Work function, density of states near the Fermi level and maximum atomic spin moment for films with (100) faces that contain cobalt

These are my PBE results from VASP 6.6.1 for 13 films with (100) faces that contain cobalt, listing the work function, density of states near the Fermi level and maximum atomic spin moment of each.

```
crystal            crystal structure                     film  work function (eV)  DOS within 0.2 eV of the Fermi level (states/eV per atom)  max. spin moment of an atom (μB)
MnFe2Co3(100)                      –   8 Å, Mn at the surface                3.86                                                      0.874                             3.850
FeCoPd(100)                     I4mm                    4.2 Å                4.33                                                      0.954                             3.005
Fe3Co2Pt(100)                   P2/m                   12.6 Å                4.85                                                      0.688                             2.944
FeCo(100)                          –   8 Å, Fe at the surface                4.05                                                      1.075                             2.918
Fe2CoNi3(100)                     C2                    8.1 Å                4.89                                                      1.030                             2.831
CoNi3Pt2(100)                      –  13 Å, Pt at the surface                5.17                                                      1.395                             1.969
Co4Ir(100)                      C2/m                   10.9 Å                4.58                                                      1.376                             1.866
Co2Pt5Mo3(100)                     –  11 Å, Co at the surface                4.81                                                      1.088                             1.833
Co2Si(100)                      Pnma                    4.9 Å                4.61                                                      1.191                             1.491
Ti2Al3Co5Cu5(100)                  –   7 Å, Ti at the surface                3.99                                                      0.799                             1.229
Al2Co3Si(100)                      –   8 Å, Si at the surface                4.46                                                      0.878                             1.196
ZrTiCoSi2(100)                 I-4m2                    7.6 Å                4.08                                                      0.736                             0.496
LiCoAs(100)                   P4/nmm                    5.6 Å                4.09                                                      0.642                             0.480
```

For these entries the density of states near the Fermi level and the maximum atomic spin moment look unrelated, at least without a clear trend one way or the other. With a density of states near the Fermi level of 0.874 states/eV per atom for MnFe2Co3(100) and 0.878 states/eV per atom for Al2Co3Si(100), the two are close, yet the maximum atomic spin moment comes out at 3.850 μB and 1.196 μB.